The table lists the effective hole mass, band gap and effective electron mass of 10 crystals that contain oxygen, calculated with PBEsol+U in SIESTA 5.4.2. The crystal structures used here had been relaxed beforehand with PBEsol.

```
crystal     structure  hole mass (mₑ)  band gap (eV)  electron mass (mₑ)
Sr2ZrPbO6        Amm2             1.3            0.8                0.26
HfTiPb2O6        I4mm             0.5            2.3                0.29
TiSnPb2O6         R3m             0.8            2.6                0.38
TiGe2SnO6        P4mm             0.8            1.0                0.48
TiSnPb2O6        Pmm2             0.6            2.0                0.52
Mg2SeSO8         Amm2             2.2            3.4                0.65
BaSrTiSnO6     P4/mmm             1.5            2.0                0.69
YScAl2O6        I-42m             1.0            3.0                1.02
ZrHfO4             Pc             1.8            3.9                1.83
Y2TiSnO6          R32             2.3            1.0                4.29
```

A tendency is seen for the effective hole mass to be larger where the effective electron mass is larger. One deviation is found for TiSnPb2O6 (Pmm2) and Sr2ZrPbO6. The effective electron mass is 0.52 mₑ for TiSnPb2O6 (Pmm2) and 0.26 mₑ for Sr2ZrPbO6, while the effective hole mass is 0.6 mₑ and 1.3 mₑ, so the effective hole mass of TiSnPb2O6 (Pmm2) is smaller despite its larger effective electron mass. A further exception is found for YScAl2O6 and Mg2SeSO8: the effective electron mass of YScAl2O6 is larger (1.02 mₑ against 0.65 mₑ), yet its effective hole mass is smaller (1.0 mₑ against 2.2 mₑ). The largest effective hole mass in the table is found for Y2TiSnO6 (2.3 mₑ), the smallest for HfTiPb2O6 (0.5 mₑ).